The table lists the density of states near the Fermi level and bulk modulus of 9 crystals of space group P3m1. All values were calculated with PBEsol in Quantum ESPRESSO 7.5.

| crystal | DOS within 0.2 eV of the Fermi level (states/eV per atom) | bulk modulus (GPa) |
|---|---|---|
| Ga3SbAsP | 0.03 | 63.7 |
| Al4PN3 | 0.06 | 151.5 |
| AlInSbP | 0.09 | 56.3 |
| InBP2 | 0.14 | 88.3 |
| MoSi3C4 | 0.17 | 225.0 |
| TiSi2C3 | 0.34 | 199.5 |
| TaNbN | 0.38 | 269.4 |
| AlNiCu | 0.54 | 153.5 |
| HfMoC | 0.67 | 223.9 |

Crystals with a higher density of states near the Fermi level mostly have a higher bulk modulus as well. This is a trend, not a strict rule. Compare AlNiCu with MoSi3C4. The density of states near the Fermi level is higher for AlNiCu (0.54 states/eV per atom) than for MoSi3C4 (0.17 states/eV per atom). But the bulk modulus of AlNiCu (153.5 GPa) is lower than that of MoSi3C4 (225.0 GPa). One more exception is HfMoC compared with TaNbN. Its density of states near the Fermi level is higher, 0.67 states/eV per atom against 0.38 states/eV per atom. Its bulk modulus is lower, 223.9 GPa against 269.4 GPa. The bulk modulus is highest for TaNbN, at 269.4 GPa. It is lowest for AlInSbP, at 56.3 GPa.